The table below lists the change in volume per atom and maximum gap near the Fermi level of 7 point defects in crystals that contain aluminium. I calculate all values with r2SCAN in VASP.

```
crystal  crystal structure                      defect  change in volume (%)  max. gap near the Fermi level (eV)
Al5GaN6                 Cm                     8.33% O                 1.511                               3.900
Al2PN                   Cm   O-doped, cell of 36 atoms                -1.853                               1.182
AlAs           zinc blende  Zn-doped, cell of 32 atoms                -0.124                               1.752
Al3Sb2P               Imm2  Sn-doped, cell of 30 atoms                 2.558                               1.062
Al2AsP                  Cm                    16.7% Cd                 3.246                               1.192
AlGa2P3               Imm2                     6.67% S                -0.211                               1.899
AlBiO3                 R3c                    12.5% Hf                -1.664                               3.414
```

- O-doped Al2PN has the smallest change in volume per atom, -1.853 %, and Al2AsP with 16.7% Cd the largest, 3.246 %.
- Between the maximum gap near the Fermi level and the change in volume per atom, this table shows no clear relation.
- O-doped Al2PN and Al2AsP with 16.7% Cd have nearly the same maximum gap near the Fermi level, 1.182 eV and 1.192 eV, but their change in volume per atom differs clearly: -1.853 % against 3.246 %.